Table of estimated Vickers hardness and transverse speed of sound for crystals of space group Pmm2

The estimated Vickers hardness and transverse speed of sound given here for 11 crystals of space group Pmm2 are results of SevenNet-0 calculations carried out with SevenNet. The calculations do not indicate whether each crystal can be made, and some of those listed exist only on paper.

| crystal | estimated Vickers hardness (GPa) | transverse speed of sound (km/s) |
|---|---|---|
| Al5InAs6 | 4.4 | 2.7 |
| Al5BAs6 | 5.1 | 3.0 |
| GaIn7N8 | 7.8 | 2.8 |
| AlGa2InSb4 | 2.2 | 1.7 |
| Si5Ge6Sn | 3.8 | 2.5 |
| GaAl3As4 | 4.9 | 2.9 |
| In2AsP | 3.4 | 2.1 |
| AlGaPN | 5.4 | 3.1 |
| GaIn3As4 | 2.9 | 1.9 |
| GaB3As4 | 6.6 | 2.9 |
| AlGaSbP | 3.3 | 2.3 |

AlGaPN has the highest transverse speed of sound of the table, 3.1 km/s, and AlGa2InSb4 the lowest, 1.7 km/s. The transverse speed of sound mostly increases along with the estimated Vickers hardness. This does not hold for GaIn7N8 and Al5BAs6. The estimated Vickers hardness of GaIn7N8 is higher, 7.8 GPa against 5.1 GPa, while its transverse speed of sound is lower, 2.8 km/s against 3.0 km/s. Crystals that contain indium, 5 in number, have a mean transverse speed of sound of 2.2 km/s. For the others the mean is 2.8 km/s.